## Gap between filled and empty levels and maximum atomic spin moment in a set of point defects in crystals that contain sulfur

This table collects HSE03 results for the gap between filled and empty levels and maximum atomic spin moment of 9 point defects in crystals that contain sulfur. I performed the calculations with VASP. Before these calculations, I relaxed the crystal structures with a different method, PBE.

```
crystal      crystal structure                                                                      defect  gap between filled and empty levels (eV)  max. spin moment of an atom (μB)
GeS                          –                                           Br-doped, sheet, cell of 32 atoms                                       0.0                               0.1
Hf3Se2S4                     –                                           Br-doped, sheet, cell of 27 atoms                                       0.0                               0.1
GaS                          –                                           Sn-doped, sheet, cell of 36 atoms                                       0.3                               0.2
Ga4In2SeS5                   –                                           Cd-doped, sheet, cell of 36 atoms                                       0.8                               0.2
ZnS                   wurtzite  H interstitial, −0.5% biaxial strain in the (0001) plane, cell of 37 atoms                                       0.7                               0.2
B2TeS2                  I4_1md                                                  Sn-doped, cell of 30 atoms                                       0.3                               0.2
MgCdTeS                   P3m1          Cu-doped, +1% biaxial strain in the (0001) plane, cell of 36 atoms                                       0.3                               0.3
AlGa3S6                     Cm                                  Ga vacancy (site 3 of 3), cell of 29 atoms                                       0.4                               0.3
Bi2Sb2Te3S3                  –                                           Ti-doped, sheet, cell of 20 atoms                                       1.0                               0.8
```

I observe a tendency for the maximum atomic spin moment to increase along with the gap between filled and empty levels, with some exceptions. An exception: Cd-doped Ga4In2SeS5 has a larger gap between filled and empty levels than Cu-doped MgCdTeS (0.8 eV against 0.3 eV), yet its maximum atomic spin moment of 0.2 μB is smaller than the 0.3 μB of Cu-doped MgCdTeS.